For 9 films with (100) faces, the mean nearest-neighbour distance and surface energy were obtained from PET-OMat-S calculations in UPET 0.3.1 and are collected in the following table.

```
crystal	crystal structure	film	mean nearest-neighbour distance (Å)	surface energy (J/m²)
TiNbO4(100)	I-4m2	7.8 Å	1.919	0.604
TiSi(100)	Cmmm	9.1 Å	2.628	1.491
YAl4N5(100)	C2/m	8.7 Å	1.973	2.175
RuSb2(100)	Pnnm	6.0 Å	2.555	1.535
La3Ni2B2N3(100)	I4/mmm	7.4 Å	1.954	1.224
Al3In2AsP4(100)	Imm2	6.0 Å	2.414	0.748
Fe2SiGe(100)	P2_1	4.6 Å	2.335	1.440
MgGeN2(100)	Pna2_1	8.3 Å	1.864	1.580
InAlN2(100)	Pna2_1	5.7 Å	1.878	1.465
```

Among the crystals considered, TiSi(100) has the largest mean nearest-neighbour distance, at 2.628 Å, while the smallest mean nearest-neighbour distance, 1.864 Å, is obtained for MgGeN2(100). Within this set, the mean nearest-neighbour distance and the surface energy appear to be unrelated. Although YAl4N5(100) and La3Ni2B2N3(100) have nearly equal values of the mean nearest-neighbour distance, 1.973 Å and 1.954 Å, the surface energy is 2.175 J/m² for YAl4N5(100) and 1.224 J/m² for La3Ni2B2N3(100).